# Films that contain rhodium: surface energy and mean nearest-neighbour distance

For 17 films that contain rhodium, the surface energy and mean nearest-neighbour distance were computed at the MACE-MPA-0 level with MACE. The table gives the results.

\begin{tabular}{lrrrr}
\hline
crystal & crystal structure & film & surface energy (J/m²) & mean nearest-neighbour distance (Å) \\
\hline
Co4Rh(010) & Immm & 7.0 Å & 2.41 & 2.441 \\
Al3CoRhRu(010) & Amm2 & 6.2 Å & 2.17 & 2.522 \\
PtRh(110) & P4/mmm & 3.8 Å & 2.08 & 2.680 \\
Fe2CoRh(001) & Cmcm & 6.2 Å & 2.03 & 2.484 \\
TaAl5Rh4(110) & P4/mmm & 8.3 Å & 1.87 & 2.561 \\
AlRh(110) & CsCl type & 8.5 Å & 1.86 & 2.563 \\
FeRh(110) & CsCl type & 8.5 Å & 1.85 & 2.583 \\
Pd2Rh(100) & C2/m & 13.5 Å & 1.69 & 2.735 \\
Zr2Rh(101) & I4/mcm & 4.2 Å & 1.66 & 2.614 \\
LiRh(11-20) & WC type & 3.9 Å & 1.57 & 2.594 \\
ThRh2(10-10) & P6\_3/mmc & 12.1 Å & 1.53 & 2.751 \\
MgRh(110) & CsCl type & 8.7 Å & 1.47 & 2.693 \\
Al3Ni2Rh(001) & C2/m & 12.4 Å & 1.46 & 2.486 \\
Al5Cu3Rh2(010) & Cm & 4.1 Å & 1.36 & 2.448 \\
RhRuO4(001) & P2\_1/c & 7.7 Å & 1.26 & 1.927 \\
LaRhSi3(100) & I4mm & 8.5 Å & 1.12 & 2.535 \\
RhAs2(001) & P2\_1/c & 5.6 Å & 0.89 & 2.427 \\
\hline
\end{tabular}

Across the table, the surface energy and the mean nearest-neighbour distance vary without a clear connection. Averaged over the 3 crystals that contain cobalt, the surface energy is 2.20 J/m². The remaining crystals average 1.55 J/m². Of all entries, Co4Rh(010) has the highest surface energy, 2.41 J/m², and RhAs2(001) the lowest, 0.89 J/m².